This table covers 8 crystals of space group R32 that contain aluminium. The bulk modulus, maximum zone-centre phonon frequency without LO shift and elastic constant C44 shown for each were computed with r2SCAN, and the runs were done in the unnamed plane-wave code.

```json
[
  {"crystal": "Ti3Ta3Al2", "bulk modulus (GPa)": 147.1, "max. phonon at Γ, no LO shift (cm⁻¹)": 307.56, "C44 (GPa)": 67},
  {"crystal": "Ti3Al2Mo3", "bulk modulus (GPa)": 168.2, "max. phonon at Γ, no LO shift (cm⁻¹)": 337.25, "C44 (GPa)": 68},
  {"crystal": "YAlO3", "bulk modulus (GPa)": 187.7, "max. phonon at Γ, no LO shift (cm⁻¹)": 716.28, "C44 (GPa)": 78},
  {"crystal": "Ti3Al2W3", "bulk modulus (GPa)": 180.9, "max. phonon at Γ, no LO shift (cm⁻¹)": 340.79, "C44 (GPa)": 78},
  {"crystal": "AlInO3", "bulk modulus (GPa)": 212.6, "max. phonon at Γ, no LO shift (cm⁻¹)": 693.01, "C44 (GPa)": 88},
  {"crystal": "Nb3Al2W3", "bulk modulus (GPa)": 210.6, "max. phonon at Γ, no LO shift (cm⁻¹)": 322.42, "C44 (GPa)": 104},
  {"crystal": "ScAlO3", "bulk modulus (GPa)": 218.7, "max. phonon at Γ, no LO shift (cm⁻¹)": 695.05, "C44 (GPa)": 108},
  {"crystal": "Ta3Al2W3", "bulk modulus (GPa)": 220.2, "max. phonon at Γ, no LO shift (cm⁻¹)": 324.87, "C44 (GPa)": 108}
]
```

Of all the crystals listed, Ta3Al2W3 has the highest bulk modulus (220.2 GPa) and Ti3Ta3Al2 the lowest (147.1 GPa). There is a tendency for the bulk modulus and the elastic constant C44 to rise together, so a higher bulk modulus usually comes with a higher elastic constant C44. Compare AlInO3 and Nb3Al2W3. The bulk modulus is higher for AlInO3 (212.6 GPa against 210.6 GPa), but the elastic constant C44 of AlInO3 is lower (88 GPa against 104 GPa), contrary to the trend. Averaged over the 3 crystals that contain titanium, the bulk modulus is 165.4 GPa. For the rest of the table it is 210.0 GPa.